We calculated minimum direct gaps for 8 crystals that contain titanium. The runs used PBE in FLEUR. Results are in the table. The input structures had already been relaxed using PBEsol. Note on the mass column: it is taken from the formula and was not calculated.

```
crystal	mean atomic mass (u)	minimum direct gap (eV)
ZrTiPb2O6 (R3m)	65	2.773
HfTiSnPbO6 (F-43m)	65	2.113
Sr2TiPbO6 (Fm-3m)	53	2.053
HfTiO4 (I4_1/amd)	48	3.660
TiGe2SnO6 (P4/mmm)	41	1.984
SrCaTi2O6 (I-42m)	32	2.270
MgTiO3 (R-3)	24	3.654
TiSiO4 (Cmmm)	23	1.119
```

The minimum direct gap ranges from 1.119 eV for TiSiO4 to 3.660 eV for HfTiO4. The mean atomic mass does not follow the minimum direct gap in any clear way in this set. Compare HfTiO4 and MgTiO3. Minimum direct gap: 3.660 eV and 3.654 eV, almost equal. Mean atomic mass: 48 u and 24 u, clearly apart.